Calculated minimum optical phonon frequency, bulk modulus and Young's modulus of crystals of space group Amm2

The table lists the minimum optical phonon frequency, bulk modulus and Young's modulus of 13 crystals of space group Amm2, calculated with PET-OMat-S in UPET.

| crystal | min. optical phonon at Γ (cm⁻¹) | bulk modulus (GPa) | Young's modulus (GPa) |
|---|---|---|---|
| VMoB2 | 241.96 | 281.54 | 487.8 |
| MnWB2 | 202.03 | 276.31 | 409.0 |
| W3Mo2N5 | 56.79 | 355.93 | 355.3 |
| Co7Cu3 | 70.01 | 174.86 | 191.9 |
| Zr2VPd3Si3 | 86.38 | 158.33 | 183.1 |
| Mn2Fe5Ni | 128.10 | 162.66 | 171.0 |
| ZrWSi4 | 68.05 | 145.91 | 170.6 |
| Pd4Pt2Si3 | 48.32 | 182.77 | 139.4 |
| CoPd5Si2Ge | 65.33 | 159.33 | 125.2 |
| Zr2HfNi3 | 70.25 | 141.35 | 109.7 |
| LiNi2Ag3H4 | 45.23 | 86.15 | 68.5 |
| Zn2Cd2TeSeS2 | 40.95 | 49.75 | 54.2 |
| Mg6AgSb | 40.48 | 36.40 | 27.8 |

Crystals with a higher Young's modulus tend to have a higher bulk modulus as well, though not without exceptions. The tendency does not hold for Zr2VPd3Si3 compared with Pd4Pt2Si3. With Young's modulus values of 183.1 GPa and 139.4 GPa, their bulk moduli are 158.33 GPa and 182.77 GPa, so the bulk modulus of Zr2VPd3Si3 is lower.

Averaged over the 3 crystals that contain tungsten, the bulk modulus is 259.38 GPa. For the remaining crystals the average is 143.31 GPa. Values of the bulk modulus range from 36.40 GPa for Mg6AgSb to 355.93 GPa for W3Mo2N5. It should be kept in mind that some of these crystals are known only from calculations. Whether all of them can be made is not shown here.